## Computed mean nearest-neighbour distance, elastic constant C11 and elastic constant C12 for crystals of space group P3m1

Listed here are the mean nearest-neighbour distance, elastic constant C11 and elastic constant C12 of 13 crystals of space group P3m1. Each value was computed with r2SCAN+D3(BJ)-ATM in the unnamed plane-wave code.

| crystal | mean nearest-neighbour distance (Å) | C11 (GPa) | C12 (GPa) |
|---|---|---|---|
| AlBPN | 1.768 | 395 | 85.33 |
| GaBPN | 1.774 | 373 | 80.63 |
| ZnSiN2 | 1.772 | 345 | 128.52 |
| MgSiN2 | 1.775 | 324 | 114.30 |
| InBPN | 1.816 | 259 | 70.79 |
| ScInN2 | 2.114 | 234 | 128.91 |
| GeSeS | 2.468 | 149 | 42.62 |
| Al2InSbP2 | 2.426 | 127 | 44.46 |
| Ga2SbAs | 2.505 | 118 | 38.19 |
| MgCdSeS | 2.522 | 80 | 46.91 |
| Ga3InTe2Se2 | 2.560 | 78 | 21.10 |
| In2SeS | 2.584 | 75 | 25.56 |
| In2TeS | 2.689 | 65 | 20.99 |

Of these crystals, In2TeS has the largest mean nearest-neighbour distance, at 2.689 Å. AlBPN has the smallest mean nearest-neighbour distance, at 1.768 Å. A larger mean nearest-neighbour distance goes with a lower elastic constant C11 in most cases here.

GaBPN and ZnSiN2 go against this. The mean nearest-neighbour distance of GaBPN is larger, 1.774 Å against 1.772 Å. Yet its elastic constant C11 is higher, 373 GPa against 345 GPa. The mean nearest-neighbour distance grows at every step along AlBPN 1.768 Å, GaBPN 1.774 Å, InBPN 1.816 Å, where one element moves down its group.